Given below: Young's modulus and volume per atom of 15 crystals that contain platinum. All values were calculated with PBE+D3(BJ), using VASP.

```
crystal     structure  Young's modulus (GPa)  volume per atom (Å³)
PtSnS4           P2/m                   74.4                20.035
TiPtSe2S2          Pm                   71.8                19.416
TiPtS4           P2/m                   72.4                18.167
HfPtSe3S         P3m1                   69.3                21.989
Hf3PtS8          P2/m                   55.9                20.760
PtSnSe2S2          Pm                   70.7                21.256
ZrPtS4           P2/m                   64.0                19.683
HfPtSe4          P2/m                   57.0                22.396
ZrPtSn2Se8       P2/m                   42.4                24.507
PtS2             Pa-3                  129.3                16.528
PtSeS          P2_1/m                  108.2                18.577
PtPb2          I4/mmm                   32.1                24.135
ZrPtS4           C2/m                   51.5                20.077
PtSeS           P-3m1                  113.2                18.400
Pt3Te2         I4/mmm                   53.3                20.570
```

Young's modulus: maximum 129.3 GPa (PtS2), minimum 32.1 GPa (PtPb2). The Young's modulus tends to be lower where the volume per atom is larger. HfPtSe3S and ZrPtS4 (C2/m) go against this. HfPtSe3S has the larger volume per atom (21.989 Å³ against 20.077 Å³), yet its Young's modulus is higher: 69.3 GPa against 51.5 GPa. PtSnS4 and TiPtSe2S2 also depart from the tendency: the volume per atom of PtSnS4, 20.035 Å³, is larger than that of TiPtSe2S2, 19.416 Å³, but the Young's modulus of PtSnS4, 74.4 GPa, is higher than that of TiPtSe2S2, 71.8 GPa.